**Density, mean nearest-neighbour distance and shear modulus of crystals of space group P2/m that contain nickel**

For 11 crystals of space group P2/m that contain nickel, the table gives the density, mean nearest-neighbour distance and shear modulus as calculated with PET-OMat-S using UPET.

```
crystal      density (g/cm³)  mean nearest-neighbour distance (Å)  shear modulus (GPa)
Al2InNi                5.635                                 2.64                 35.5
CoNiPd2               10.306                                 2.63                 74.0
CoNiCuAgSn4            8.231                                 2.59                 24.9
Al3CoNi2               5.978                                 2.48                 69.5
FeNi2                  8.657                                 2.48                 84.7
Fe3Ni5                 9.155                                 2.44                112.0
Fe2CoNi                8.393                                 2.43                 63.9
CoNiSe4                6.774                                 2.42                 38.6
NiPdRu2Si8             5.458                                 2.41                 35.3
Li2TiNiS4              3.238                                 2.37                 31.6
LiNiSe2S2              4.370                                 2.30                 18.9
```

The shear modulus ranges from 18.9 GPa for LiNiSe2S2 to 112.0 GPa for Fe3Ni5. Where the density is higher, the shear modulus is usually higher as well. Compared with Al2InNi, CoNiCuAgSn4 has the higher density (8.231 g/cm³ against 5.635 g/cm³) and still the lower shear modulus (24.9 GPa against 35.5 GPa). The 3 crystals that contain iron have a mean shear modulus of 86.9 GPa. The others average 41.0 GPa.